### Calculated minimum optical phonon frequency and transverse speed of sound for crystals that contain tantalum

Below are minimum optical phonon frequency and transverse speed of sound for 14 crystals that contain tantalum. All values come from MACE-MPA-0 calculations run in MACE.

| crystal | min. optical phonon at Γ (cm⁻¹) | transverse speed of sound (km/s) |
|---|---|---|
| TiTaVSi6 (P2) | 143 | 4.80 |
| TaW2Mo (P2/m) | 139 | 2.73 |
| MgTaZnRe (F-43m) | 130 | 2.00 |
| ZrTaC (P3m1) | 107 | 2.17 |
| HfTa3Si3Ge (Pm) | 86 | 2.76 |
| TiTaO4 (P-42_1m) | 86 | 3.30 |
| TiTaAl4 (Imma) | 84 | 3.54 |
| TaNbAl2O8 (Pnc2) | 83 | 4.21 |
| TaNb4N5 (P-6m2) | 82 | 4.30 |
| TaAg3 (Cu3Au type) | 63 | 1.69 |
| Ta3CrC2 (P6_3/mmc) | 36 | 2.72 |
| SrTaZn4Sb4 (P2/m) | 21 | 1.58 |
| TiTaSiC (P4/mmm) | -159 | 3.47 |
| K2TaVO6 (Fm-3m) | -221 | 4.43 |

Knowing the minimum optical phonon frequency of a crystal in this table says little about its transverse speed of sound. The highest minimum optical phonon frequency belongs to TiTaVSi6 with 143 cm⁻¹, the lowest minimum optical phonon frequency to K2TaVO6 with -221 cm⁻¹. The table reports imaginary phonon frequencies as negative numbers. Where one appears, the structure is not stable in this form.